The maximum zone-centre phonon frequency without LO shift, minimum optical phonon frequency and volume per atom below were calculated for 12 crystals that contain oxygen with PET-MAD-S 1.6, using UPET.

```
crystal    structure  max. phonon at Γ, no LO shift (cm⁻¹)  min. optical phonon at Γ (cm⁻¹)  volume per atom (Å³)
WSbO5           Pnma                                 913.1                             -243                16.575
VInS2O2         Cmmm                                 649.2                             -149                15.188
CaMoPb2O6      Fm-3m                                 850.2                             -200                14.173
W3MoO12         I4mm                                1025.9                             -168                13.986
WO3          P-42_1m                                1031.1                              -52                13.918
Ag2PdO2         Immm                                 501.4                               19                13.695
SrRu2O6        P-31m                                 648.6                              114                13.602
GaInAg2O4      P-3m1                                 656.6                               26                13.330
Ge2SnO6         C2/c                                 960.5                               87                13.223
IrWO5           Amm2                                 913.1                               71                13.000
ZrTiO4          P2/c                                 795.7                              108                12.856
NbWO4          I-4m2                                 611.7                              118                11.342
```

Where the minimum optical phonon frequency is higher, the volume per atom is usually smaller. Compare SrRu2O6 and IrWO5: the minimum optical phonon frequency of SrRu2O6 is higher (114 cm⁻¹ against 71 cm⁻¹), but its volume per atom is larger (13.602 Å³ against 13.000 Å³).

In this table a negative frequency denotes an imaginary mode. Its presence means the structure is unstable as given.